Results for crystals of three elements: volume per atom, minimum optical phonon frequency and elastic constant C33

We calculated the volume per atom, minimum optical phonon frequency and elastic constant C33 of 10 crystals of three elements with PBEsol, using VASP. The values are collected below.

| crystal | volume per atom (Å³) | min. optical phonon at Γ (cm⁻¹) | C33 (GPa) |
|---|---|---|---|
| Ta2WN3 (P-62m) | 11.09 | 147 | 653 |
| Zr3CN (R-3) | 14.59 | 137 | 348 |
| Al3Ni2Rh (P4/mmm) | 12.24 | 130 | 244 |
| SnSiO4 (I4_1/amd) | 10.70 | 128 | 441 |
| LiBeAs (P4/nmm) | 14.17 | 113 | 99 |
| MgAs2O6 (P4_2/mnm) | 9.55 | 94 | 462 |
| GaIn4As5 (I-4) | 27.04 | 61 | 84 |
| BaPdTe (I4_1md) | 28.32 | 47 | 119 |
| GeSn3S4 (R3m) | 23.26 | 38 | 53 |
| Ca4PdSe6 (R-3c) | 23.78 | 24 | 72 |

- The minimum optical phonon frequency is highest for Ta2WN3 and lowest for Ca4PdSe6, with values of 147 cm⁻¹ and 24 cm⁻¹.
- The elastic constant C33 and the minimum optical phonon frequency tend to rise together: where the elastic constant C33 is higher, the minimum optical phonon frequency is usually higher.
- Compare MgAs2O6 and Al3Ni2Rh: the elastic constant C33 of MgAs2O6 is higher (462 GPa against 244 GPa), while its minimum optical phonon frequency of 94 cm⁻¹ is lower than the 130 cm⁻¹ of Al3Ni2Rh.